We calculate the density of states near the Fermi level and mean nearest-neighbour distance of 16 crystals that contain copper with PBEsol, using VASP, and collect the results in the table below. The formula alone fixes the mean atomic mass, so this column does not come from the calculations.

| crystal | structure | mean atomic mass (u) | DOS within 0.2 eV of the Fermi level (states/eV per atom) | mean nearest-neighbour distance (Å) |
|---|---|---|---|---|
| KYCu2O4 | Amm2 | 39.9 | 0.26 | 1.98 |
| BaCuPbO4 | I4mm | 67.4 | 0.38 | 2.11 |
| CeCdCuO4 | I4mm | 54.3 | 0.16 | 2.11 |
| AlCuRu | Fmmm | 63.9 | 0.59 | 2.36 |
| MgCuSe2 | Pmn2_1 | 61.4 | 0.63 | 2.41 |
| Ni3Cu4 | I4/mmm | 61.5 | 0.89 | 2.46 |
| Al3Cu2Ag | Fmm2 | 52.7 | 0.30 | 2.50 |
| CuTe | zinc blende | 95.6 | 0.72 | 2.51 |
| Cu4Ag | C2/m | 72.4 | 0.29 | 2.51 |
| InNi3Cu3Bi | Pm | 86.3 | 0.53 | 2.55 |
| CuAuTe | Cmcm | 129.4 | 0.23 | 2.56 |
| MnCu2Sn | Ama2 | 75.2 | 0.69 | 2.59 |
| Cu2AgIr | I-4m2 | 106.8 | 0.71 | 2.63 |
| CuPd3Sn4 | P-3m1 | 107.2 | 0.39 | 2.69 |
| BaCuSnSe4 | I4mm | 90.8 | 0.60 | 2.75 |
| CuAgPdSn | Pmmm | 99.1 | 0.37 | 2.76 |

- In general, a larger mean nearest-neighbour distance goes with a higher mean atomic mass in this table.
- Al3Cu2Ag does not fit this tendency: its mean nearest-neighbour distance is larger than that of BaCuPbO4 (2.50 Å against 2.11 Å), yet its mean atomic mass is lower, 52.7 u against 67.4 u.
- CuAgPdSn has the largest mean nearest-neighbour distance in the table, 2.76 Å, and KYCu2O4 has the smallest, 1.98 Å.
- Compare Al3Cu2Ag with CuTe. Their mean nearest-neighbour distances almost match, at 2.50 Å and 2.51 Å, while their mean atomic masses differ clearly, at 52.7 u and 95.6 u.